The density and mean nearest-neighbour distance of the 8 crystals that contain arsenic in the following table are calculated values, obtained with MACE-MPA-0 as implemented in MACE 0.3.16. The mean atomic mass needs no calculation of the crystal and is obtained from the formula alone.

| crystal | structure | density (g/cm³) | mean atomic mass (u) | mean nearest-neighbour distance (Å) |
|---|---|---|---|---|
| TlAs2 | P6/mmm | 8.30 | 118.1 | 3.011 |
| Cs5Sr2As3 | I4/mmm | 4.18 | 106.5 | 3.558 |
| BaPd2As2 | P4/mmm | 7.36 | 100.0 | 2.758 |
| Zr10SiSb6As | P-31m | 7.60 | 97.0 | 2.841 |
| Ga4CdAs4Se | R3m | 5.15 | 77.0 | 2.504 |
| GaAs | R-3m | 5.05 | 72.3 | 2.487 |
| Mg3As2 | Pn-3m | 3.03 | 44.6 | 2.707 |
| B4AsN3 | Pmm2 | 4.30 | 20.0 | 1.666 |

In general, a higher mean atomic mass goes along with a larger mean nearest-neighbour distance in this set. The tendency does not hold for every pair. TlAs2 has the higher mean atomic mass (118.1 u against 106.5 u for Cs5Sr2As3), yet its mean nearest-neighbour distance of 3.011 Å is smaller than that of Cs5Sr2As3, at 3.558 Å. The mean nearest-neighbour distance ranges from 1.666 Å for B4AsN3 up to 3.558 Å for Cs5Sr2As3.